Below you'll find the estimated Vickers hardness, maximum zone-centre phonon frequency without LO shift and elastic constant C44 of 8 crystals of space group P3m1 that contain phosphorus. Everything was calculated in UPET at the PET-OMat-S level.

```
crystal     estimated Vickers hardness (GPa)  max. phonon at Γ, no LO shift (cm⁻¹)  C44 (GPa)
Ga2AsP                                   6.3                                331.38       35.0
Al4As3P                                  6.2                                422.77       35.0
Al3Ga2InP6                               6.5                                450.10       36.5
AlGa2AsP2                                6.8                                423.28       40.1
Al2BAs2P                                 7.6                                625.97       46.0
Ga8P3N5                                  9.6                                629.53       58.1
GaB5As3P3                               13.2                                749.85       74.5
GaBPN                                   17.1                                871.56       84.0
```

GaBPN has the highest maximum zone-centre phonon frequency without LO shift here, 871.56 cm⁻¹. At the other end is Ga2AsP, with 331.38 cm⁻¹. Roughly speaking, crystals with a higher elastic constant C44 tend to have a higher maximum zone-centre phonon frequency without LO shift too. AlGa2AsP2 and Al3Ga2InP6 don't follow the trend. The elastic constant C44 of AlGa2AsP2 is 40.1 GPa, that of Al3Ga2InP6 36.5 GPa, yet AlGa2AsP2 has the lower maximum zone-centre phonon frequency without LO shift: 423.28 cm⁻¹ against 450.10 cm⁻¹. Averaged over the 3 crystals that contain boron, maximum zone-centre phonon frequency without LO shift comes to 749.13 cm⁻¹. For all the others it's 451.41 cm⁻¹.

Keep in mind that some of these crystals exist only on paper, and calculations of this kind can't say whether every one of them can be made.